We calculated the volume per atom, maximum zone-centre phonon frequency without LO shift, minimum optical phonon frequency and electronic permittivity of 8 crystals that contain chlorine using r2SCAN+D3(BJ)-ATM as implemented in the unnamed code, and the results are collected in the following table.

\begin{tabular}{lrrrrr}
\hline
crystal & structure & volume per atom (Å³) & max. phonon at Γ, no LO shift (cm⁻¹) & min. optical phonon at Γ (cm⁻¹) & electronic relative permittivity \\
\hline
SrCl2 & fluorite & 28.1 & 186.8 & 143.9 & 2.788 \\
CaCl2 & R-3m & 27.5 & 237.2 & 169.3 & 2.674 \\
MgCl2 & R-3m & 22.3 & 350.9 & 161.1 & 2.740 \\
AlCl3 & C2/m & 22.4 & 449.1 & 119.0 & 2.950 \\
ZnCl2 & R-3m & 21.2 & 261.6 & 127.7 & 3.345 \\
Au2BrCl & I4\_1md & 26.5 & 303.2 & 27.6 & 5.072 \\
SbI3Cl8 & P-1 & 32.0 & 356.3 & 40.4 & 4.025 \\
CdCl2 & R-3m & 25.0 & 230.1 & 133.5 & 3.239 \\
\hline
\end{tabular}

The highest electronic permittivity in the table is found for Au2BrCl, at 5.072, and the lowest for CaCl2, at 2.674. A lower electronic permittivity is mostly found in crystals whose minimum optical phonon frequency is higher. For ZnCl2 and AlCl3 the tendency does not hold. With 127.7 cm⁻¹, the minimum optical phonon frequency of ZnCl2 is higher than the 119.0 cm⁻¹ of AlCl3, yet its electronic permittivity, 3.345, is higher than 2.950.